Calculated change in volume per atom and substitution energy of antimony-doped crystals

Here we have calculated the change in volume per atom and substitution energy for 10 antimony-doped crystals, using PBE+D3(BJ) as the method and VASP as the program, and collected the results in a table.

```
crystal     crystal structure                                                              defect  change in volume (%)  substitution energy (eV)
TaNbSe2S2               P-6m2                                          Sb-doped, cell of 24 atoms                   3.3                     3.832
Sn2Te2SeS                P3m1                                          Sb-doped, cell of 24 atoms                   1.0                     0.326
MoSeS                   P-3m1                                          Sb-doped, cell of 36 atoms                   0.9                     2.297
PtSnSe3S                 P3m1                                          Sb-doped, cell of 24 atoms                   0.5                     1.245
TiSnSe2S2                P2/m                                          Sb-doped, cell of 24 atoms                   0.2                     0.372
PtTeSe                   P3m1                                          Sb-doped, cell of 27 atoms                  -0.1                    -0.137
PtSnS4                  P-3m1  Sb-doped, +2% biaxial strain in the (0001) plane, cell of 24 atoms                  -0.2                     1.013
TaMo3Te2S6              P-6m2                                          Sb-doped, cell of 36 atoms                  -0.4                     0.619
TiMoTe2S2               P-6m2                                          Sb-doped, cell of 24 atoms                  -0.9                     0.885
ZrSeS                   P-6m2                                          Sb-doped, cell of 24 atoms                  -1.8                     1.903
```

Reading down the column, we find that the change in volume per atom is largest for Sb-doped TaNbSe2S2, at 3.3 %, and smallest for Sb-doped ZrSeS, at -1.8 %. Knowing the substitution energy of a crystal in this table does not tell us much about its change in volume per atom, since the two show no clear relation here.